This table gives 9 crystals that contain zirconium and their elastic constant C12, effective electron mass, elastic constant C33 and Young's modulus. All values come from PBEsol calculations run in the unnamed plane-wave code.

| crystal | structure | C12 (GPa) | electron mass (mₑ) | C33 (GPa) | Young's modulus (GPa) |
|---|---|---|---|---|---|
| ZrSi5N8 | R-3m | 141.4 | 0.47 | 498 | 443 |
| Sr2ZrTiO6 | P4/mmm | 127.4 | 0.64 | 340 | 260 |
| ZrHf2N4 | R3m | 163.6 | 0.24 | 375 | 240 |
| ZrSn2N4 | R3m | 132.7 | 0.17 | 308 | 216 |
| ZrTiCo2Sb2 | P-4m2 | 113.1 | 1.87 | 291 | 210 |
| Zr3Ge3N8 | R-3m | 151.8 | 0.54 | 372 | 203 |
| ZrTiSnPbO6 | R3m | 115.8 | 1.57 | 194 | 114 |
| Zr3Si3N8 | P-6 | 121.1 | 0.47 | 294 | 83 |
| Cs4ZrGeCl12 | R-3m | 7.3 | 1.09 | 20 | 15 |

Of the crystals in the table, ZrTiCo2Sb2 has the largest effective electron mass, at 1.87 mₑ. ZrSn2N4 has the smallest, at 0.17 mₑ. The table shows a tendency. The larger the effective electron mass, the lower the elastic constant C12, in most cases. Compare Zr3Ge3N8 and ZrSn2N4. The effective electron mass is 0.54 mₑ for Zr3Ge3N8 and 0.17 mₑ for ZrSn2N4. The elastic constant C12 is 151.8 GPa for Zr3Ge3N8 and 132.7 GPa for ZrSn2N4. So Zr3Ge3N8 has the larger effective electron mass but the higher elastic constant C12.